Calculated density and mean nearest-neighbour distance for crystals that contain mercury

Take 14 crystals that contain mercury. Their density and mean nearest-neighbour distance were worked out with PET-OMat-S in UPET, and that is what the table shows. Unlike the other columns, the mean atomic mass follows from the formula alone.

| crystal | density (g/cm³) | mean nearest-neighbour distance (Å) | mean atomic mass (u) |
|---|---|---|---|
| AlAgHg2S4 (I-42m) | 5.70 | 2.3982 | 83.03 |
| Zn2CdHgS4 (Cm) | 5.11 | 2.4135 | 71.50 |
| Ag2HgSiTeSe3 (Cm) | 5.98 | 2.4904 | 101.12 |
| Mg3Hg2SeS4 (R3m) | 4.47 | 2.5215 | 68.13 |
| MgHgGe2As4 (I-4) | 5.34 | 2.5269 | 83.73 |
| Zn2Hg4Te3Se3 (Pm) | 6.88 | 2.6563 | 129.40 |
| Cd3HgTe2S2 (P3m1) | 5.70 | 2.6577 | 107.14 |
| HgZnTe2 (R3m) | 6.53 | 2.7330 | 130.29 |
| Hg3Te2Se (I-4m2) | 7.44 | 2.8102 | 155.99 |
| Ta2HgMo (Heusler) | 15.10 | 2.8648 | 164.61 |
| Cd4HgTe5 (I-4) | 5.86 | 2.8711 | 128.82 |
| HgPb3Te4 (R-3m) | 8.18 | 3.2162 | 166.57 |
| NaEuInHg (P4/nmm) | 7.22 | 3.3101 | 122.59 |
| Ca2HgSb (Heusler) | 5.92 | 3.3221 | 100.63 |

There is a tendency here: where the density is higher, the mean atomic mass is usually higher too. An exception is Ag2HgSiTeSe3: its density is higher than that of Cd4HgTe5 (5.98 g/cm³ against 5.86 g/cm³), yet its mean atomic mass is lower (101.12 u against 128.82 u).

It helps to remember that density is the mean atomic mass over the volume per atom, and if the mass is in u and the volume in Å³, a factor of 1.6605 turns the result into g/cm³. Ta2HgMo comes out with the highest density in the table, 15.10 g/cm³, while Mg3Hg2SeS4 has the lowest, 4.47 g/cm³.